**Table of band gaps for crystals of space group P-3m1 that contain oxygen**

For 7 crystals of space group P-3m1 that contain oxygen, the band gaps were computed with PBEsol using SIESTA 5.4.2, and the results are given in the table. The geometries come from an earlier relaxation with PBE. The chemical formula fixes the mean atomic mass, so this quantity requires no calculation. Band gaps calculated with PBEsol are usually smaller than measured ones.

```
crystal     mean atomic mass (u)  band gap (eV)
ZrGe3Sn2O9                    46           1.88
Na2FeCoO4                     28           0.00
Zr2TiO6                       36           1.86
ZrSn2Pb3O9                    73           2.44
HfCdCu2O4                     60           0.00
LaYAl2O6                      38           3.27
ScAl3O6                       22           3.99
```

No clear relation between the mean atomic mass and the band gap is apparent in this table.